## Calculated density and maximum zone-centre phonon frequency without LO shift for crystals of three elements

The table below lists the density and maximum zone-centre phonon frequency without LO shift of 13 crystals of three elements, all calculated with PBE in VASP 6.6.1.

| crystal | structure | density (g/cm³) | max. phonon at Γ, no LO shift (cm⁻¹) |
|---|---|---|---|
| Hg4Te3Se | P-43m | 7.43 | 136.2 |
| CaPbSe2 | P4/mmm | 5.91 | 147.3 |
| KMgBi | P4/nmm | 4.37 | 241.4 |
| MgZn3Te4 | Pmm2 | 4.93 | 259.7 |
| CaPdCl6 | R-3 | 2.94 | 305.1 |
| LaAl3Hg | I4mm | 6.32 | 330.2 |
| Al4RhRu3 | Im-3m | 7.89 | 348.9 |
| TiAl6W | P4/mmm | 5.29 | 363.6 |
| NiPdSi2 | Pmn2_1 | 6.70 | 416.9 |
| Na2NiO2 | Cmc2_1 | 3.72 | 566.5 |
| TiSn3O8 | I-42m | 6.42 | 687.7 |
| Li2PbO2 | C2/c | 5.58 | 744.0 |
| LiNbO3 | R-3 | 4.29 | 762.8 |

Sorting by maximum zone-centre phonon frequency without LO shift doesn't put the density values in any recognisable order for this table. Keep in mind that volumes from PBE tend to be a little larger than measured ones, which makes the densities a little too low.